Calculated maximum gap near the Fermi level and maximum atomic spin moment of point defects in crystals that contain zinc

Below are maximum gap near the Fermi level and maximum atomic spin moment of 6 point defects in crystals that contain zinc, calculated with PBE+D4 using CP2K. Geometries come from a prior relaxation with PBE.

```
crystal,crystal structure,defect,max. gap near the Fermi level (eV),max. spin moment of an atom (μB)
Li6ZnCl8,Fm-3m,"F interstitial, cell of 31 atoms",3.33,0.51
Mg5Zn2O7,C2/m,"Mg vacancy (site 3 of 3), cell of 41 atoms",2.86,0.24
Mg2ZnO3,P-3m1,"N-doped, cell of 24 atoms",2.08,0.64
MgZn2SeS2,P3m1,"Mg vacancy, cell of 23 atoms",1.86,0.00
ZnCdTeSe,R3m,"Cd vacancy, cell of 27 atoms",0.92,0.00
Na2ZnSe2,Ibam,12.5% N,0.88,0.87
```

The maximum atomic spin moment and the maximum gap near the Fermi level of these crystals vary independently, as far as the table shows.